Listed here are 18 films with (110) faces with their band gap, electron affinity and ionisation energy. All values were calculated with PBE0@PBE in GPAW 26.7.0. All calculations use structures relaxed beforehand with PBEsol.

```
crystal        crystal structure                    film  band gap (eV)  electron affinity (eV)  ionisation energy (eV)
Pb3TeSe2(110)             I4/mmm                  12.5 Å            1.8                   3.159                    4.94
GaInP2(110)               Pmn2_1                   7.1 Å            2.2                   2.879                    5.04
In2SbAs(110)                   –  9 Å, Sb at the surface            1.9                   3.257                    5.12
Al2SbAs(110)                   –  8 Å, Sb at the surface            1.7                   3.745                    5.41
Al2GaN3(110)                   –  9 Å, Ga at the surface            2.2                   3.584                    5.78
CsI(110)               CsCl type                   9.6 Å            5.1                   0.931                    5.98
AlAs(110)                      –  8 Å, As at the surface            2.4                   3.762                    6.15
MgO(110)               rock salt                  13.4 Å            4.5                   1.919                    6.37
AlP(110)             zinc blende                  17.4 Å            2.5                   4.083                    6.55
MgSiN2(110)                I-42d                   8.1 Å            4.6                   2.053                    6.62
GaN(110)             zinc blende                   9.5 Å            3.5                   3.524                    7.05
ZnS(110)             zinc blende                  17.0 Å            4.3                   2.995                    7.26
Cs2PtBr6(110)              Fm-3m                  11.3 Å            3.1                   4.451                    7.56
Na2BrCl(110)              P4/mmm                   8.7 Å            6.6                   1.265                    7.88
Ta2O5(110)                  Cmmm                   7.3 Å            5.3                   2.913                    8.22
CaSO4(110)                 F-43m                   6.0 Å            7.6                   1.536                    9.17
CdF2(110)               fluorite                  21.0 Å            5.8                   3.682                    9.44
SnSiO4(110)               C222_1                  15.3 Å            5.1                   4.955                   10.06
```

At 10.06 eV, the ionisation energy of SnSiO4(110) is the highest in the table, while Pb3TeSe2(110) has the lowest, 4.94 eV. In general, a larger band gap goes with a higher ionisation energy in this table, though not in every case. This does not hold for CsI(110) and Cs2PtBr6(110). The band gap of CsI(110) is larger (5.1 eV against 3.1 eV), while its ionisation energy is lower (5.98 eV against 7.56 eV). A mean ionisation energy of 8.46 eV holds for the 4 crystals that contain oxygen, against 6.48 eV for all others.